Entries: 6 films with (11-20) faces. Columns: electron affinity, ionisation energy and band gap, as calculated with vdW-DF2 in SIESTA. Before these runs, all structures were relaxed using PBE.

| crystal | crystal structure | film | electron affinity (eV) | ionisation energy (eV) | band gap (eV) |
|---|---|---|---|---|---|
| MgSnN2(11-20) | P3m1 | 8.6 Å | 5.009 | 5.25 | 0.24 |
| Ga2PN(11-20) | P3m1 | 7.1 Å | 4.575 | 5.58 | 1.01 |
| Ga2SbAs(11-20) | P3m1 | 6.3 Å | 4.572 | 5.07 | 0.50 |
| MnCdTe2(11-20) | R3m | 4.6 Å | 4.225 | 4.82 | 0.59 |
| KCaCO3F(11-20) | P-6m2 | 10.3 Å | 1.970 | 5.89 | 3.92 |
| K2HCl(11-20) | R-3m | 4.3 Å | 0.740 | 4.23 | 3.49 |

MgSnN2(11-20) has the largest electron affinity (5.009 eV), K2HCl(11-20) the smallest (0.740 eV). Crystals with a larger band gap mostly have a smaller electron affinity. The comparison between Ga2PN(11-20) and Ga2SbAs(11-20) breaks the pattern. The band gap is 1.01 eV for Ga2PN(11-20) and 0.50 eV for Ga2SbAs(11-20), but the electron affinity of Ga2PN(11-20), 4.575 eV, is larger than the 4.572 eV found for Ga2SbAs(11-20).